### Calculated minimum direct gap and effective electron mass for crystals that contain arsenic

Below are 15 crystals that contain arsenic. For each, the table gives minimum direct gap and effective electron mass as calculated with PBEsol in CP2K. Structures were relaxed with r2SCAN before these calculations.

```
crystal      structure  minimum direct gap (eV)  electron mass (mₑ)
LiAsF6             R-3                      5.6               1.005
CsAsF6             R-3                      5.6               0.869
RbAsF6             R-3                      5.5               0.866
NaAsF6             R-3                      5.1               0.766
TlAsF6             R-3                      4.8               0.907
KHf2AsO6          Amm2                      3.7               1.113
NaAsNF             R3m                      2.1               0.564
CaBiAsO6          P312                      2.1               0.401
BaBiAsO6          P312                      2.0               0.443
NaAsBrN            R3m                      1.4               0.487
Al3AsP2          P-4m2                      1.4               0.299
Al2In3As3P2         Cm                      0.8               0.060
Al2In3As3P2        R3m                      0.6               0.056
Al5B2As7           R3m                      0.4               0.102
Ga5AsP3N          Imm2                      0.4               0.064
```

There is a tendency here. Crystals with a larger effective electron mass usually have a larger minimum direct gap. KHf2AsO6 goes against this: its effective electron mass is larger than that of CsAsF6 (1.113 mₑ against 0.869 mₑ), yet its minimum direct gap is smaller (3.7 eV against 5.6 eV). The mean effective electron mass is 0.120 mₑ over the 4 crystals that contain phosphorus. Over the others it is 0.684 mₑ. The effective electron mass of KHf2AsO6 is 1.113 mₑ, the largest here. The effective electron mass of Al2In3As3P2 (R3m) is 0.056 mₑ, the smallest here.